For each of 9 single layers, the table lists the ionisation energy and minimum direct gap. These are computed values, obtained with PBE+D3(BJ) as implemented in Quantum ESPRESSO 7.5. The crystal structures had been relaxed with PBEsol before these calculations.

```
crystal  ionisation energy (eV)  minimum direct gap (eV)
As2Te3                     4.67                      0.9
CuTe2Cl                    4.99                      1.1
CuTe2I                     5.05                      1.2
As2Se3                     5.09                      0.9
As2S3                      5.43                      1.1
InTe                       5.45                      1.7
InSe                       5.99                      1.8
MgI2                       6.34                      4.1
InS                        6.40                      2.1
```

Crystals with a higher ionisation energy mostly have a larger minimum direct gap as well. The tendency does not hold for As2Se3 and CuTe2Cl. With 5.09 eV against 4.99 eV, As2Se3 has the higher ionisation energy, but with 0.9 eV against 1.1 eV, its minimum direct gap is smaller. Compare MgI2 and InS. Their ionisation energy is close (6.34 eV against 6.40 eV), their minimum direct gap is not (4.1 eV against 2.1 eV). Averaged over the 3 crystals that contain arsenic, the minimum direct gap is 1.0 eV. The remaining crystals give a mean of 2.0 eV.